For 9 crystals that contain lithium we calculated the net spin moment per atom and band gap with revPBE in SIESTA, and the table collects the results. The crystal structures were relaxed beforehand with PBE, and these calculations start from those structures. The mean atomic mass is not a calculated result. It follows directly from the formula.

\begin{tabular}{lrrr}
\hline
crystal & net moment per atom (μB) & mean atomic mass (u) & band gap (eV) \\
\hline
Li2CuW2O8 (P-1) & 0.077 & 44.08 & 0.43 \\
LiNiO2 (R-3m) & 0.250 & 24.41 & 0.00 \\
Li3CoF6 (R-3) & 0.400 & 19.37 & 0.00 \\
Li2NbV3O8 (R-3m) & 0.412 & 27.69 & 0.00 \\
Li3FeF6 (R-3) & 0.500 & 19.07 & 1.54 \\
LiFePO4 (Pnma) & 0.571 & 22.54 & 0.37 \\
Li2NbCr3O8 (R-3m) & 0.642 & 27.91 & 0.46 \\
LiMnO2 (R-3m) & 0.999 & 23.47 & 0.00 \\
Li2NbFe3O8 (R-3m) & 1.027 & 28.74 & 0.00 \\
\hline
\end{tabular}

If you look for a relation between the net spin moment per atom and the band gap here, you won't find a clear one. The net spin moment per atom is largest for Li2NbFe3O8 (1.027 μB) and smallest for Li2CuW2O8 (0.077 μB).